## Density, mean nearest-neighbour distance and band gap in crystals that contain sulfur

For 17 crystals that contain sulfur I computed the density, mean nearest-neighbour distance and band gap using PBE+D4 as implemented in CP2K. The values are collected below. The column with mean atomic mass is taken from the formula, not from any calculation.

| crystal | density (g/cm³) | mean nearest-neighbour distance (Å) | mean atomic mass (u) | band gap (eV) |
|---|---|---|---|---|
| Li3PS4 (I-42m) | 1.97 | 2.19 | 22.5 | 2.767 |
| MgZn2S3 (I-4m2) | 3.38 | 2.36 | 41.9 | 2.400 |
| CdZnS2 (P-4m2) | 4.49 | 2.40 | 60.5 | 1.399 |
| Ga2SeS (P-6m2) | 4.56 | 2.40 | 62.6 | 1.037 |
| ZnCdSeS (Pmm2) | 5.03 | 2.43 | 72.2 | 0.946 |
| Zn8Te4SeS3 (I-4m2) | 5.16 | 2.44 | 75.5 | 0.897 |
| Mg3ZnHg2S6 (P3m1) | 4.32 | 2.45 | 61.0 | 0.918 |
| Zn4Te2SeS (P-42m) | 5.26 | 2.46 | 78.5 | 0.946 |
| GaTlS2 (P-6m2) | 5.78 | 2.49 | 84.6 | 0.218 |
| InS (R3m) | 4.68 | 2.54 | 73.4 | 0.608 |
| Cd2SeS (P-4m2) | 5.12 | 2.59 | 84.0 | 0.738 |
| GaS (NiAs type) | 4.76 | 2.61 | 50.9 | 0.000 |
| CsGaS2 (C2/c) | 3.53 | 2.64 | 66.7 | 3.109 |
| Cd2Hg2Te2SeS (Pmm2) | 6.60 | 2.67 | 124.0 | 0.000 |
| K3SbS4 (I-43m) | 2.67 | 2.68 | 45.9 | 2.016 |
| Cd5Te4S (R3m) | 5.57 | 2.74 | 110.5 | 0.296 |
| Bi3Te2S (P-3m1) | 8.03 | 3.01 | 152.4 | 0.000 |

I see the band gap and the density moving in opposite directions in most cases: a crystal with a larger band gap usually has a lower density. Zn4Te2SeS does not fit this: its band gap is larger than that of InS (0.946 eV against 0.608 eV), yet its density is higher (5.26 g/cm³ against 4.68 g/cm³). Zn8Te4SeS3 and GaS are another exception: Zn8Te4SeS3 has the larger band gap (0.897 eV against 0.000 eV), yet its density is higher (5.16 g/cm³ against 4.76 g/cm³). Averaged over the 5 crystals that contain tellurium, the band gap is 0.428 eV. For the rest it is 1.346 eV.